**Band gaps in crystals of space group Cm**

The table holds calculated band gaps. It covers 10 crystals of space group Cm. The calculations used PBEsol in Quantum ESPRESSO. The crystal structures were relaxed beforehand with a different method, PBE. Unlike the other columns, the mean atomic mass follows from the formula. PBEsol tends to underestimate band gaps compared with measurement.

\begin{tabular}{lrr}
\hline
crystal & band gap (eV) & mean atomic mass (u) \\
\hline
TaSi4C5 & 0.00 & 35.3 \\
AlInO3 & 1.83 & 38.0 \\
SrMg2Al2 & 0.00 & 38.0 \\
Hf2TiSi3C6 & 1.10 & 46.8 \\
AlB4SbAs4 & 0.53 & 49.2 \\
ZrHf2GeO8 & 2.53 & 54.1 \\
Ga2In2SbP3 & 0.00 & 73.0 \\
ZrHfPb2O6 & 2.98 & 78.0 \\
Ga2In2SbAs3 & 0.00 & 89.5 \\
AlIn4AuAs5P & 0.00 & 90.7 \\
\hline
\end{tabular}

Split the table. The 3 crystals that contain oxygen average 2.45 eV in band gap. The others average 0.23 eV. There is no clear link between the band gap and the mean atomic mass in these data.